Calculated Poisson's ratio, volume per atom and bulk modulus of crystals of space group P3m1

Below are the calculated Poisson's ratio, volume per atom and bulk modulus of 10 crystals of space group P3m1. All values were obtained with PET-OMAD-S in UPET.

| crystal | Poisson's ratio | volume per atom (Å³) | bulk modulus (GPa) |
|---|---|---|---|
| Al2InSb2As | 0.28 | 28.7 | 50 |
| TaNb2MoC2 | 0.33 | 13.3 | 219 |
| Hg2TeS | 0.42 | 29.9 | 47 |
| ZrSiGeC | 0.32 | 18.1 | 98 |
| Ga2AsP | 0.26 | 21.4 | 70 |
| InAg2Au | 0.38 | 18.1 | 100 |
| ZrTa3Nb4N8 | 0.26 | 10.6 | 292 |
| Zr3Hf3Al6C10 | 0.20 | 11.9 | 196 |
| Cd8TeSe3S4 | 0.37 | 27.1 | 53 |
| Al3As2P | 0.28 | 22.0 | 72 |

In most cases, a larger volume per atom goes with a lower bulk modulus. The tendency does not hold for TaNb2MoC2 and Zr3Hf3Al6C10. Although TaNb2MoC2 has the larger volume per atom, 13.3 Å³ compared with 11.9 Å³, its bulk modulus of 219 GPa is higher than the 196 GPa of Zr3Hf3Al6C10. At 292 GPa, the bulk modulus of ZrTa3Nb4N8 is the highest in the set. That of Hg2TeS, 47 GPa, is the lowest. The 3 crystals that contain zirconium have a mean bulk modulus of 195 GPa, the others one of 87 GPa.

These calculations do not establish whether all of the crystals can be made. Some of them exist only on paper.